The mean nearest-neighbour distance and density of 9 crystals that contain cadmium were computed in Quantum ESPRESSO at the PBE level and are listed here. The mean atomic mass comes from the chemical formula, not from the calculations.

```json
[
  {"crystal": "CdSb (Pbca)", "mean atomic mass (u)": 117.1, "mean nearest-neighbour distance (Å)": 2.8537, "density (g/cm³)": 6.43},
  {"crystal": "ZnCd2Te3 (I-4m2)", "mean atomic mass (u)": 112.2, "mean nearest-neighbour distance (Å)": 2.7781, "density (g/cm³)": 5.50},
  {"crystal": "ZnCdHgTe3 (P3m1)", "mean atomic mass (u)": 126.9, "mean nearest-neighbour distance (Å)": 2.7758, "density (g/cm³)": 6.17},
  {"crystal": "MgCd7Te5Se3 (Cm)", "mean atomic mass (u)": 105.4, "mean nearest-neighbour distance (Å)": 2.7464, "density (g/cm³)": 5.23},
  {"crystal": "MgCd2AsP (P3m1)", "mean atomic mass (u)": 71.0, "mean nearest-neighbour distance (Å)": 2.7274, "density (g/cm³)": 5.37},
  {"crystal": "Zn3CdSe2S2 (Fmm2)", "mean atomic mass (u)": 66.3, "mean nearest-neighbour distance (Å)": 2.4250, "density (g/cm³)": 4.75},
  {"crystal": "HfCd2PbO6 (I4/m)", "mean atomic mass (u)": 70.7, "mean nearest-neighbour distance (Å)": 2.1431, "density (g/cm³)": 8.59},
  {"crystal": "Ca2CdGeO5 (Pmm2)", "mean atomic mass (u)": 38.4, "mean nearest-neighbour distance (Å)": 1.9904, "density (g/cm³)": 3.13},
  {"crystal": "CaCdH2Cl2O2 (P3m1)", "mean atomic mass (u)": 32.2, "mean nearest-neighbour distance (Å)": 1.7697, "density (g/cm³)": 3.28}
]
```

The highest density in the table belongs to HfCd2PbO6, at 8.59 g/cm³, and the lowest to Ca2CdGeO5, at 3.13 g/cm³. The mean atomic mass and the density mostly rise together across the table.

The tendency fails for ZnCd2Te3 and HfCd2PbO6. Although ZnCd2Te3 has the higher mean atomic mass, 112.2 u against 70.7 u, its density of 5.50 g/cm³ is lower than the 8.59 g/cm³ of HfCd2PbO6. ZnCd2Te3 has heavier atoms than HfCd2PbO6 yet the lower density. The explanation is its volume per atom of 33.8 Å³, against 13.7 Å³. Density is mean atomic mass divided by volume per atom, so a larger volume can outweigh heavier atoms. MgCd2AsP and HfCd2PbO6 have nearly the same mean atomic mass, 71.0 u and 70.7 u, but clearly different densities: 5.37 g/cm³ and 8.59 g/cm³.